Runs with revTPSS in VASP give the band gap and effective electron mass of 8 crystals of four elements shown below. These calculations use structures relaxed earlier with r2SCAN. Unlike the other values, the mean atomic mass follows directly from the formula.

```
crystal     structure  mean atomic mass (u)  band gap (eV)  electron mass (mₑ)
ZrHf4GeO12       I222                    59           4.88                0.63
Ba3ZrTi2O9       Cmmm                    50           2.16                0.63
SrGaBO4          Pnma                    33           3.82                0.41
Cd2SiH2O5        Imm2                    33           2.42                0.40
NaLaSi2O6      P4/mmm                    31           3.39                0.36
Zr2InAgO6       I-42m                    50           1.05                0.29
K2TaSbO6       P4/mmm                    48           0.96                0.24
ScAlIn2N4        C2/m                    45           1.46                0.17
```

A larger effective electron mass mostly goes with a larger band gap. Exceptions exist, among them Ba3ZrTi2O9 and NaLaSi2O6. The effective electron mass of Ba3ZrTi2O9 is larger (0.63 mₑ versus 0.36 mₑ), while its band gap is smaller (2.16 eV versus 3.39 eV). The mean effective electron mass is 0.52 mₑ for the 3 crystals that contain zirconium and 0.32 mₑ for all others.